### Crystals of three elements compared by basal-plane lattice thermal conductivity at 300 K and transverse speed of sound

Here we collect calculated values of the basal-plane lattice thermal conductivity at 300 K and transverse speed of sound for 7 crystals of three elements. Every value comes from PBEsol calculations run in VASP.

```
crystal            basal-plane lattice thermal conductivity at 300 K (W/(m K))  transverse speed of sound (km/s)
LiBeP (P4/nmm)                                                            12.3                              4.73
AlGa4P5 (R3m)                                                             59.8                              3.69
GaAl3N4 (I-42m)                                                           98.7                              5.37
MgGeN2 (I-42d)                                                            58.5                              4.24
Ga3In2Sb5 (I-4m2)                                                         11.8                              2.12
In2AsP (P-4m2)                                                            37.6                              2.33
ZnCd2S3 (P3m1)                                                             8.7                              2.10
```

As a general trend, a crystal with a higher transverse speed of sound tends to have a higher basal-plane lattice thermal conductivity at 300 K too. One case running against this is LiBeP, whose transverse speed of sound (4.73 km/s) exceeds that of AlGa4P5 (3.69 km/s) while its basal-plane lattice thermal conductivity at 300 K (12.3 W/(m K)) is lower than that of AlGa4P5 (59.8 W/(m K)). The highest transverse speed of sound in the table belongs to GaAl3N4, at 5.37 km/s, and the lowest to ZnCd2S3, at 2.10 km/s.